**Bulk modulus, Poisson's ratio and longitudinal speed of sound of crystals of four elements**

We calculated the bulk modulus, Poisson's ratio and longitudinal speed of sound of 19 crystals of four elements with GFN1-xTB, using tblite. The results are given in the table.

| crystal | structure | bulk modulus (GPa) | Poisson's ratio | longitudinal speed of sound (km/s) |
|---|---|---|---|---|
| In4BiAsP2 | R3m | 53.13 | 0.3638 | 3.666 |
| Al5InAsP5 | R3 | 67.70 | 0.2954 | 6.082 |
| Al3In2AsP4 | R3m | 66.83 | 0.3231 | 5.322 |
| GaIn2AsP2 | P3m1 | 64.27 | 0.3432 | 4.439 |
| Al3Ga3AsP5 | Pmm2 | 60.22 | 0.2634 | 5.678 |
| Al6Ga2As7P | Cm | 65.07 | 0.3022 | 5.099 |
| Al6GaBP8 | P1 | 74.29 | 0.2769 | 7.100 |
| Al5Ga3As4P4 | Cm | 49.15 | 0.2953 | 4.859 |
| GaIn3AsN3 | Cm | 65.45 | 0.3978 | 3.718 |
| Al5GaAs2P4 | Cm | 68.13 | 0.2798 | 6.132 |
| AlGa2In2P5 | R3m | 70.33 | 0.3003 | 5.401 |
| Al3Ga3AsP5 | Cm | 63.06 | 0.2666 | 5.786 |
| HfTi5C3N3 | Cm | 229.02 | 0.2772 | 7.455 |
| Al2Ga2InP5 | Imm2 | 71.41 | 0.2891 | 5.895 |
| AlGa3In2P6 | P3m1 | 70.96 | 0.2948 | 5.497 |
| Al2Ga3As2P3 | R3m | 64.77 | 0.2750 | 5.425 |
| GaIn5BiP5 | Pmm2 | 62.33 | 0.3623 | 4.175 |
| Al4SbAsP2 | Pmm2 | 69.05 | 0.3202 | 5.579 |
| AlGa7Sb2As6 | R3 | 56.12 | 0.2723 | 4.174 |

HfTi5C3N3 has the highest longitudinal speed of sound, at 7.455 km/s, and In4BiAsP2 the lowest, at 3.666 km/s. There is a tendency for the bulk modulus to increase with the longitudinal speed of sound. Compare Al3Ga3AsP5 (Pmm2) and GaIn3AsN3. The longitudinal speed of sound is 5.678 km/s for Al3Ga3AsP5 (Pmm2) and 3.718 km/s for GaIn3AsN3. The bulk modulus of Al3Ga3AsP5 (Pmm2), 60.22 GPa, is nevertheless lower than that of GaIn3AsN3, 65.45 GPa. Al3Ga3AsP5 (Cm) and Al3In2AsP4 are also an exception. Al3Ga3AsP5 (Cm) has the higher longitudinal speed of sound (5.786 km/s against 5.322 km/s), yet its bulk modulus is lower (63.06 GPa against 66.83 GPa).